## Results for point defects in crystals that contain nitrogen: change in volume per atom and distance to the site's neighbours

For 9 point defects in crystals that contain nitrogen, we calculated the change in volume per atom and distance to the site's neighbours with PET-OMAD-S, using UPET. The results are collected in the table below.

\begin{tabular}{lrrrr}
\hline
crystal & crystal structure & defect & change in volume (\%) & mean distance to neighbours (Å) \\
\hline
NbN & NiAs type & 25\% Ta & -0.046 & 2.187 \\
TaNbN & Cm & 16.7\% Sn & 2.231 & 2.440 \\
Zr4CN3 & Pm-3m & 6.25\% Pb & 2.185 & 2.419 \\
HfTiN2 & P4/mmm & 12.5\% W & -0.947 & 2.174 \\
WN & wurtzite & P-doped, cell of 36 atoms & 2.428 & 2.487 \\
YScAlN3 & P3m1 & 8.33\% Se & 6.091 & 2.505 \\
Zr2CN & R-3m & 14.3\% B & 0.818 & 2.331 \\
TiNb3C2N2 & P3m1 & 16.7\% Hf & 1.378 & 2.291 \\
NbVN2 & P-6m2 & 11.1\% Zr & 0.703 & 2.232 \\
\hline
\end{tabular}

Crystals with a larger change in volume per atom mostly show a larger distance to the site's neighbours too, although not every pair need follow this. One departure concerns TiNb3C2N2 with 16.7% Hf and Zr2CN with 14.3% B. With 1.378 %, TiNb3C2N2 with 16.7% Hf has a larger change in volume per atom than Zr2CN with 14.3% B with 0.818 %, but its distance to the site's neighbours is smaller: 2.291 Å compared with 2.331 Å.